## Computed net spin moment per atom, band gap and mean nearest-neighbour distance for crystals of space group R-3m

For 11 crystals of space group R-3m, the table gives the net spin moment per atom, band gap and mean nearest-neighbour distance as calculated with vdW-DF-cx in SIESTA.

| crystal | net moment per atom (μB) | band gap (eV) | mean nearest-neighbour distance (Å) |
|---|---|---|---|
| TlCuF4 | 0.07 | 0.000 | 2.1659 |
| InCuF4 | 0.02 | 0.000 | 2.2174 |
| NiCl2 | 0.67 | 0.816 | 2.3769 |
| CoCl2 | 1.00 | 0.000 | 2.4118 |
| FeNi | 1.56 | 0.000 | 2.4797 |
| NaCrS2 | 0.75 | 0.994 | 2.5210 |
| MnCl2 | 0.00 | 1.788 | 2.5258 |
| MnS | 0.00 | 0.516 | 2.5285 |
| CoPd | 0.00 | 0.000 | 2.6127 |
| CoPt | 0.00 | 0.000 | 2.6184 |
| MnTe | 0.00 | 0.284 | 2.8575 |

- Crystals that contain manganese, 3 in number, reach a mean net spin moment per atom of 0.00 μB, while the others reach 0.51 μB.
- Crystals with a larger net spin moment per atom tend to have a smaller mean nearest-neighbour distance, although the trend is not strict.
- The tendency does not hold for FeNi and TlCuF4. With a net spin moment per atom of 1.56 μB, FeNi exceeds TlCuF4 (0.07 μB) in this respect, but its mean nearest-neighbour distance of 2.4797 Å is larger than that of TlCuF4, which is 2.1659 Å.